Calculated mean nearest-neighbour distance, density of states near the Fermi level and density for crystals that contain nitrogen

This brief covers 19 crystals that contain nitrogen. The mean nearest-neighbour distance, density of states near the Fermi level and density in the table come from my r2SCAN calculations in VASP 6.6.1. The mean atomic mass is not a calculated result. It follows directly from the formula.

```
crystal,structure,mean atomic mass (u),mean nearest-neighbour distance (Å),DOS within 0.2 eV of the Fermi level (states/eV per atom),density (g/cm³)
Hf6CN3,Pm,112.5,2.27,0.37,13.365
In4Sb3N,P-43m,104.8,2.48,0.37,5.954
Hf2TaNbN4,P-6m2,85.9,2.22,0.34,12.911
TaVN,P4/nmm,82.0,2.14,0.46,11.753
Hf2Ti2CN,Pm,79.8,2.15,0.49,9.298
GaBiN2,R-3m,76.7,2.28,0.06,9.791
Zr2Hf2C3N,R-3m,73.7,2.29,0.14,9.744
HfMo3N4,P2/m,65.3,2.19,0.43,10.402
ZrHfMo2N4,Pmm2,64.7,2.21,0.25,9.898
TaNbVN3,P3m1,61.1,2.16,0.58,10.013
Nb4CN2,I4/mmm,58.8,2.15,0.44,8.035
ZrTiN,Pmn2_1,51.0,2.15,0.46,5.950
Sr2CaN2,I4/mmm,48.7,2.46,0.58,3.613
TiMoCN,P4/mmm,42.5,2.14,0.52,7.035
ZrCr2CN2,I4mm,39.2,2.07,0.39,6.244
AlMoN2,Pmma,37.7,2.06,0.37,6.644
Ti3NbN4,P4/mmm,36.6,2.11,0.42,6.099
Al3AsN2,I-4m2,30.6,2.02,0.05,3.729
B2AsN,R3m,27.6,1.72,0.04,4.693
```

The mean nearest-neighbour distance is largest for In4Sb3N and smallest for B2AsN, at 2.48 Å and 1.72 Å respectively. I see a tendency for a larger mean nearest-neighbour distance to go with a higher mean atomic mass. It is not without exceptions. Sr2CaN2 and TaVN do not fit the tendency. With 2.46 Å against 2.14 Å, Sr2CaN2 has the larger mean nearest-neighbour distance, while its mean atomic mass of 48.7 u is lower than the 82.0 u of TaVN. Hf2Ti2CN and TiMoCN share almost the same mean nearest-neighbour distance, at 2.15 Å and 2.14 Å, but their mean atomic mass differs, 79.8 u for Hf2Ti2CN and 42.5 u for TiMoCN.

I cannot tell from these calculations whether all the crystals listed can be made. Some of them exist only on paper.